What follows are 11 crystals of space group P3m1 that contain sulfur with their mean nearest-neighbour distance and bulk modulus. Every value comes from our own PET-OMAD-S calculations in UPET.

```json
[
  {"crystal": "Al2CS", "mean nearest-neighbour distance (Å)": 2.0354, "bulk modulus (GPa)": 97.8},
  {"crystal": "Be3CdSe2S2", "mean nearest-neighbour distance (Å)": 2.1749, "bulk modulus (GPa)": 72.4},
  {"crystal": "Zn2BeS3", "mean nearest-neighbour distance (Å)": 2.2034, "bulk modulus (GPa)": 81.0},
  {"crystal": "Zn3CdS4", "mean nearest-neighbour distance (Å)": 2.3392, "bulk modulus (GPa)": 70.1},
  {"crystal": "Zn6Te3Se2S", "mean nearest-neighbour distance (Å)": 2.4707, "bulk modulus (GPa)": 55.9},
  {"crystal": "MgCdSeS", "mean nearest-neighbour distance (Å)": 2.5159, "bulk modulus (GPa)": 53.1},
  {"crystal": "Cd4HgS5", "mean nearest-neighbour distance (Å)": 2.5258, "bulk modulus (GPa)": 59.9},
  {"crystal": "MgCd3Se2S2", "mean nearest-neighbour distance (Å)": 2.5418, "bulk modulus (GPa)": 53.2},
  {"crystal": "Hg8SeS7", "mean nearest-neighbour distance (Å)": 2.5477, "bulk modulus (GPa)": 56.7},
  {"crystal": "CdHg5Te3S3", "mean nearest-neighbour distance (Å)": 2.6265, "bulk modulus (GPa)": 46.4},
  {"crystal": "HgPb2TeS2", "mean nearest-neighbour distance (Å)": 2.7312, "bulk modulus (GPa)": 23.7}
]
```

If you sort by mean nearest-neighbour distance, you will see the bulk modulus fall as the mean nearest-neighbour distance rises for most of the crystals, though not for every one. For Hg8SeS7 and MgCdSeS the rule breaks down. The mean nearest-neighbour distance is 2.5477 Å for Hg8SeS7 and 2.5159 Å for MgCdSeS, while the bulk modulus is 56.7 GPa for Hg8SeS7 and 53.1 GPa for MgCdSeS, so the bulk modulus of Hg8SeS7 is higher. The largest mean nearest-neighbour distance belongs to HgPb2TeS2, with 2.7312 Å, and the smallest mean nearest-neighbour distance to Al2CS, with 2.0354 Å.